### Density of states near the Fermi level and work function of films with (110) faces

For 15 films with (110) faces, the density of states near the Fermi level and work function given below were calculated with optB86b-vdW using VASP. The calculations use structures relaxed earlier with PBEsol.

| crystal | crystal structure | film | DOS within 0.2 eV of the Fermi level (states/eV per atom) | work function (eV) |
|---|---|---|---|---|
| Hf(110) | fcc | 4.7 Å | 1.4 | 3.664 |
| Ti2TaAl3(110) | Pmmm | 4.6 Å | 1.4 | 4.660 |
| Ru(110) | fcc | 6.7 Å | 1.2 | 4.591 |
| AlCoCu(110) | half-Heusler | 7.7 Å | 1.1 | 4.710 |
| NiGe(110) | Pnma | 4.3 Å | 0.7 | 4.920 |
| Y2AuHgPb2(110) | – | 10 Å, Hg at the surface | 0.7 | 4.424 |
| WSiGe(110) | I4mm | 11.5 Å | 0.6 | 4.522 |
| TiSiGe(110) | F222 | 8.4 Å | 0.6 | 4.186 |
| NbWC2(110) | P4/mmm | 8.8 Å | 0.5 | 4.170 |
| AlNi(110) | CsCl type | 16.2 Å | 0.5 | 4.907 |
| Al2Pt(110) | antifluorite | 8.3 Å | 0.4 | 4.601 |
| MgAu(110) | CsCl type | 13.8 Å | 0.3 | 4.264 |
| LiAg2Sn(110) | Heusler | 9.3 Å | 0.3 | 4.273 |
| LiBi(110) | P4/mmm | 21.3 Å | 0.3 | 3.910 |
| InN(110) | rock salt | 9.8 Å | 0.1 | 4.640 |

The work function ranges from 3.664 eV for Hf(110) to 4.920 eV for NiGe(110). Across the table, density of states near the Fermi level does not follow work function in any evident way. For the 4 crystals that contain aluminium, the mean work function is 4.720 eV, against 4.324 eV for the others. The work function of Ti2TaAl3(110) (4.660 eV) is close to that of InN(110) (4.640 eV), while the density of states near the Fermi level is 1.4 states/eV per atom and 0.1 states/eV per atom respectively.